This memo covers 10 crystals that contain molybdenum. For each one the table gives density of states near the Fermi level and Fermi velocity, as calculated with revTPSS in VASP. All structures used here come from an earlier relaxation with PBE.

```
crystal  structure  DOS within 0.2 eV of the Fermi level (states/eV per atom)  mean Fermi velocity (×10⁵ m/s)
WMo2          Fmmm                                                        0.5                            7.61
NbMo2         Fmmm                                                        0.5                            7.59
TaMo2         Fmmm                                                        0.5                            7.30
WMoN2        P-3m1                                                        0.5                            7.18
NbMoN2       P-3m1                                                        0.4                            5.91
TiMoN2      P4/mmm                                                        0.6                            5.27
MoH       P4_2/mmc                                                        0.6                            4.81
TiMo2         Fmmm                                                        1.0                            4.50
ScTaMo2       P2/m                                                        0.9                            4.17
TiAlMo        P3m1                                                        0.7                            3.15
```

Sorting by density of states near the Fermi level mostly sorts by Fermi velocity in reverse: crystals with a higher density of states near the Fermi level generally show a lower Fermi velocity. The trend breaks for WMo2 and NbMoN2. With 0.5 states/eV per atom against 0.4 states/eV per atom, the density of states near the Fermi level of WMo2 is higher, while its Fermi velocity of 7.61 ×10⁵ m/s is higher than the 5.91 ×10⁵ m/s of NbMoN2. Averaged over the 3 crystals that contain titanium, the Fermi velocity is 4.31 ×10⁵ m/s. The others average 6.37 ×10⁵ m/s. The Fermi velocity is highest for WMo2, at 7.61 ×10⁵ m/s, and lowest for TiAlMo, at 3.15 ×10⁵ m/s.